Elastic constant C44 and static permittivity for crystals of three elements: calculated values

The following table holds calculated values of the elastic constant C44 and static permittivity for 16 crystals of three elements. The calculations were done with PBEsol in VASP 6.6.1.

\begin{tabular}{lrr}
\hline
crystal & C44 (GPa) & static relative permittivity \\
\hline
CsZnBr3 (P6\_3/mmc) & 2.74 & 11 \\
AlGaO3 (R-3) & 99.51 & 12 \\
Si5SnN8 (R-3m) & 196.67 & 14 \\
Ga2HgS4 (I-4) & 33.22 & 12 \\
Cs2HgS (Heusler) & 11.95 & 24 \\
CuScO2 (P6\_3/mmc) & 18.80 & 13 \\
Mg3ZnO4 (Pm-3m) & 128.26 & 13 \\
GaBN2 (P-4m2) & 214.69 & 11 \\
TiNiGe (half-Heusler) & 99.96 & 28 \\
TaIrSn (half-Heusler) & 86.63 & 27 \\
GaBN2 (P3m1) & 126.37 & 10 \\
ZnGa2O4 (spinel) & 110.94 & 11 \\
CaMg2Sb2 (P-3m1) & 29.68 & 17 \\
Si5SnN8 (I-4) & 158.39 & 11 \\
MgGeN2 (R-3m) & 131.40 & 22 \\
KInSe2 (I4/mcm) & 10.12 & 10 \\
\hline
\end{tabular}

AlGaO3 and TiNiGe have nearly the same elastic constant C44 (99.51 GPa and 99.96 GPa), but clearly different static permittivities: 12 and 28. No clear relation between the elastic constant C44 and the static permittivity can be seen in this table. Averaged over the 5 crystals that contain gallium, the static permittivity comes to 11. The other crystals give a mean of 17.